For 9 crystals of space group Cmc2_1, the net spin moments per atom were computed with r2SCAN in VASP. The table shows them. Before these calculations, the structures were relaxed with PBE+U, a different method. Unlike the other columns, the mean atomic mass follows directly from the formula.

\begin{tabular}{lrr}
\hline
crystal & mean atomic mass (u) & net moment per atom (μB) \\
\hline
SrTa2Mn2O9 & 50.24 & 0.57 \\
Mn3Ag2SnO8 & 44.80 & 0.79 \\
La2TiMnO7 & 44.78 & 0.27 \\
La3CrO6 & 56.47 & 0.30 \\
NaCo4BiO7 & 44.59 & 0.00 \\
Cs2CrCuO4 & 55.67 & 0.12 \\
Ba2CaV2O7 & 44.05 & 0.00 \\
YV3HgO8 & 43.87 & 0.00 \\
V2SiO5 & 26.25 & 0.00 \\
\hline
\end{tabular}

In most cases, the crystal with the larger net spin moment per atom also has the higher mean atomic mass. Compare Mn3Ag2SnO8 with La3CrO6: net spin moment per atom 0.79 μB against 0.30 μB, mean atomic mass 44.80 u against 56.47 u. The net spin moment per atom of Mn3Ag2SnO8 is larger, and still its mean atomic mass is lower. For the 3 crystals that contain manganese, the net spin moment per atom averages 0.54 μB. The remaining crystals average 0.07 μB.